Table of elastic constant C33, bulk modulus and elastic constant C44 for crystals of space group P3m1

For 9 crystals of space group P3m1, the elastic constant C33, bulk modulus and elastic constant C44 were calculated with PET-MAD-S 1.6+D3(BJ) using UPET 0.3.1, and the results are given below.

```
crystal,C33 (GPa),bulk modulus (GPa),C44 (GPa)
Al3As2P,148.99,73.5,37.1
Ga3As2P,146.58,70.0,38.5
In3As2P,109.36,60.7,22.0
Zn2TeSe,110.96,55.5,21.8
CdHgSeS,83.83,53.6,12.1
W2Mo2TeSe7,39.61,41.3,8.0
Sn3SeS5,37.77,39.6,10.6
Zr2HfSe3S3,39.48,36.6,9.4
GaIn3Se4,43.76,29.8,8.9
```

Crystals with a higher elastic constant C44 tend to have a higher bulk modulus as well. One deviation is found for Zr2HfSe3S3 and W2Mo2TeSe7. The elastic constant C44 is 9.4 GPa for Zr2HfSe3S3 and 8.0 GPa for W2Mo2TeSe7, while the bulk modulus is 36.6 GPa and 41.3 GPa, so the bulk modulus of Zr2HfSe3S3 is lower despite its higher elastic constant C44. It is not shown by calculations of this type that all of these crystals can be made. Some have so far only been described on paper.